For 6 crystals of space group P3m1 that contain nitrogen, the minimum direct gap, effective electron mass and effective hole mass were calculated with PBE, using SIESTA. The results are gathered in the table below. Before these calculations, the structures had been relaxed with another method, r2SCAN. Whether all of these crystals can be made is a question that calculations of this kind leave open, and some of them exist only on paper.

| crystal | minimum direct gap (eV) | electron mass (mₑ) | hole mass (mₑ) |
|---|---|---|---|
| ScGa2BN4 | 2.608 | 0.761 | 0.789 |
| GaAlN2 | 2.719 | 0.267 | 0.664 |
| YGa2BN4 | 1.797 | 0.225 | 0.748 |
| ScIn2BN4 | 0.778 | 0.199 | 0.424 |
| Ga2InBN4 | 1.074 | 0.188 | 0.462 |
| InAlN2 | 0.479 | 0.141 | 0.446 |

The effective electron mass of ScGa2BN4, 0.761 mₑ, is the largest in the table, while that of InAlN2, 0.141 mₑ, is the smallest. There is a tendency in the table for the effective electron mass to be larger where the minimum direct gap is larger. We should not read too much into this tendency. For GaAlN2 the minimum direct gap is 2.719 eV and for ScGa2BN4 it is 2.608 eV, so GaAlN2 has the larger minimum direct gap. Its effective electron mass, however, is smaller, at 0.267 mₑ against 0.761 mₑ. On average, the effective electron mass is 0.176 mₑ for the 3 crystals that contain indium and 0.418 mₑ for the rest.